Band gap and formation energy across crystals of space group R-3m

The table lists the band gap and formation energy of 9 crystals of space group R-3m, calculated with PBEsol in GPAW. Mean atomic mass is included as a quantity fixed by the formula, independent of the calculations.

```
crystal     mean atomic mass (u)  band gap (eV)  formation energy (eV/atom)
CdSnTe2                      122            0.0                      -0.271
Pb8Te4Se3S                   152            0.3                      -0.443
Al2PN                         25            0.0                      -0.504
ZnNiO2                        39            0.2                      -0.939
Rb2Sn2O3                      65            0.9                      -1.470
CsYSe2                        95            1.7                      -1.762
VSiO2                         28            0.0                      -1.770
Zn2Al3InO8                    32            2.7                      -2.351
SrCdF4                        46            4.1                      -3.027
```

As a rule, though not without exception, the crystals with a higher formation energy show a smaller band gap. Pb8Te4Se3S and VSiO2 run against this tendency. The formation energy of Pb8Te4Se3S is higher (-0.443 eV/atom against -1.770 eV/atom), yet its band gap is larger (0.3 eV against 0.0 eV). A close agreement in formation energy between CsYSe2 (-1.762 eV/atom) and VSiO2 (-1.770 eV/atom) is not reflected in their band gap, which is 1.7 eV for CsYSe2 and 0.0 eV for VSiO2.